**Crystals of four elements: Poisson's ratio, volume per atom and minimum optical phonon frequency**

This brief covers 8 crystals of four elements. The Poisson's ratio, volume per atom and minimum optical phonon frequency in the table come from my PET-OMat-S calculations in UPET.

| crystal | structure | Poisson's ratio | volume per atom (Å³) | min. optical phonon at Γ (cm⁻¹) |
|---|---|---|---|---|
| TiAlCoW | Pmmm | 0.34 | 14.2 | 91.3 |
| LaAlAu3Si | P2/m | 0.33 | 19.9 | -27.3 |
| MgCdW2O8 | P2 | 0.31 | 12.4 | 93.4 |
| MgZn5Se2S4 | P3m1 | 0.30 | 21.8 | 32.7 |
| TiTa8AlC6 | P-6m2 | 0.28 | 13.1 | 30.7 |
| Mn2CoNi4Pt | Pmm2 | 0.27 | 11.9 | 118.8 |
| Ga4In4Sb5As3 | Pmm2 | 0.27 | 30.7 | 28.4 |
| K2LiFeH6 | P4/mmm | 0.14 | 11.9 | 114.2 |

Where the volume per atom is larger, the minimum optical phonon frequency is usually lower. I note an exception in TiAlCoW and TiTa8AlC6. The volume per atom is 14.2 Å³ for TiAlCoW and 13.1 Å³ for TiTa8AlC6, and the minimum optical phonon frequency is 91.3 cm⁻¹ and 30.7 cm⁻¹, so the minimum optical phonon frequency of TiAlCoW is higher. A negative phonon frequency in the table denotes an imaginary one. It indicates that the structure, in this form, is not stable.